The following table holds results for 9 crystals that contain gallium, namely their volume per atom and density. These were computed with PET-OMat-S in UPET 0.3.1. The mean atomic mass in the table is not a result of the calculations. It follows directly from the chemical formula.

```
crystal	mean atomic mass (u)	volume per atom (Å³)	density (g/cm³)
GaSb3As4 (R3m)	91.84	34.086	4.5
YGa6 (Pm-3m)	72.46	30.084	4.0
GaIn3As3P (Pmm2)	83.74	27.358	5.1
AlGaAsP (Pc)	50.65	22.198	3.8
GaIn2As2P (Immm)	80.03	21.611	6.1
GaInPt (half-Heusler)	126.54	20.579	10.2
GaIn3N4 (P3m1)	58.78	15.019	6.5
Ga6AsN5 (P31m)	46.94	13.332	5.8
VGaCo2 (Heusler)	59.63	11.963	8.3
```

As a general tendency, the volume per atom and the density move in opposite directions: crystals whose volume per atom is larger usually have a lower density. This does not hold for GaSb3As4 and AlGaAsP. Although GaSb3As4 has the larger volume per atom of the two (34.086 Å³ against 22.198 Å³), its density is higher, at 4.5 g/cm³ against 3.8 g/cm³. Although GaSb3As4 has the larger volume per atom, it is the denser of the two, because its atoms are heavier on average: 91.84 u against 50.65 u for AlGaAsP. Density is the mean atomic mass divided by the volume per atom, so this difference in mass accounts for the result. Taken together, the 5 crystals in the table that contain arsenic have a mean density of 5.1 g/cm³. For the other crystals, the mean is 7.2 g/cm³.